## Values of elastic constant C11, Young's modulus and elastic constant C12 calculated for crystals of space group R3m that contain arsenic

Calculated values of elastic constant C11, Young's modulus and elastic constant C12 for 10 crystals of space group R3m that contain arsenic are collected in the table. All calculations used SevenNet-0+D3(BJ) and were run in SevenNet.

```
crystal       C11 (GPa)  Young's modulus (GPa)  C12 (GPa)
NaBiAsBr           48.2                   29.2      20.91
LuTlAsCl           61.0                   36.8      25.70
AlGa2InSbAs3       79.3                   49.6      39.37
AlHgAsSe           79.5                   49.6      41.27
GaInAs2            83.4                   50.1      42.57
SbAsTe2S           57.8                   17.8      43.91
Al2Ga2SbAs3        94.7                   60.3      43.92
ZnAlAsSe          106.7                   68.4      49.77
GaAlAs2           115.6                   79.6      50.01
AlGa4As4P         110.4                   75.5      50.35
```

GaAlAs2 has the highest Young's modulus in the table, at 79.6 GPa, and SbAsTe2S the lowest, at 17.8 GPa. Ordered by Young's modulus, the crystals fall roughly into the same order of elastic constant C11. Compared with SbAsTe2S, NaBiAsBr has a higher Young's modulus (29.2 GPa against 17.8 GPa) but a lower elastic constant C11 (48.2 GPa against 57.8 GPa), contrary to the trend. Crystals that contain aluminium, 6 in number, average 63.8 GPa in Young's modulus, while the remainder average 33.5 GPa.